## Crystals that contain oxygen: mean nearest-neighbour distance, density of states near the Fermi level and density

Using r2SCAN in the unnamed code, I worked out the mean nearest-neighbour distance, density of states near the Fermi level and density for 8 crystals that contain oxygen, and these calculated values make up the table below. It should be said that the mean atomic mass is taken from the formula and is not an output of the calculations.

| crystal | structure | mean nearest-neighbour distance (Å) | DOS within 0.2 eV of the Fermi level (states/eV per atom) | density (g/cm³) | mean atomic mass (u) |
|---|---|---|---|---|---|
| HfMoCO | P3m1 | 2.2235 | 0.4 | 11.0 | 75.6 |
| HfNbSnO6 | Imm2 | 2.1552 | 0.2 | 8.4 | 54.0 |
| LiInO | P4/mmm | 2.1524 | 0.1 | 5.7 | 45.9 |
| BaSrRu2O6 | Amm2 | 2.1138 | 0.6 | 6.9 | 52.3 |
| LaLuTi2O6 | I-42m | 2.0732 | 0.6 | 7.2 | 50.6 |
| ZnGeO2 | P4/nmm | 2.0423 | 0.1 | 4.8 | 42.5 |
| LaTiAl2O6 | R32 | 1.9534 | 0.3 | 5.5 | 33.7 |
| ZnCuO2 | R3m | 1.9447 | 0.7 | 5.8 | 40.2 |

HfMoCO comes out with the highest density in the table, 11.0 g/cm³, whilst ZnGeO2 has the lowest density, 4.8 g/cm³. On the whole, crystals with a higher density also have a higher mean atomic mass, although the pattern is not perfect.

One exception concerns LaLuTi2O6 and BaSrRu2O6. The density is higher for LaLuTi2O6 (7.2 g/cm³) than for BaSrRu2O6 (6.9 g/cm³), while the mean atomic mass of LaLuTi2O6, at 50.6 u, is lower than that of BaSrRu2O6, at 52.3 u. BaSrRu2O6 has heavier atoms than LaLuTi2O6, yet it is the less dense crystal. This is because density equals the mean atomic mass divided by the volume per atom, and each atom in BaSrRu2O6 occupies more room (12.6 Å³ against 11.7 Å³).